Here you will find 6 crystals of space group Pmn2_1 that contain tin, each with its lattice parameter c, density, formation energy and volume per atom as calculated in GPAW at the r2SCAN level.

```
crystal     c (Å)  density (g/cm³)  formation energy (eV/atom)  volume per atom (Å³)
Mg2Cu2SnSb  6.179             5.87                     -0.2718                 19.63
Si3Sn       6.980             3.60                      0.1030                 23.40
Pd2SiSn     6.287             8.72                     -0.4839                 17.13
Ag2SiSn     6.675             7.51                      0.2939                 20.03
Cu2ZnSnS4   6.309             4.59                     -0.5885                 19.86
CuAg2Sn     5.974             9.53                      0.0805                 17.34
```

Looking at the volume per atom, Pd2SiSn is at the low end of the table with 17.13 Å³ and Si3Sn at the high end with 23.40 Å³. The volume per atom mostly rises along with the lattice parameter c. Pd2SiSn and Mg2Cu2SnSb go against this: Pd2SiSn has a lattice parameter c of 6.287 Å and Mg2Cu2SnSb one of 6.179 Å, but the volume per atom is 17.13 Å³ for Pd2SiSn and 19.63 Å³ for Mg2Cu2SnSb, so that of Pd2SiSn is smaller.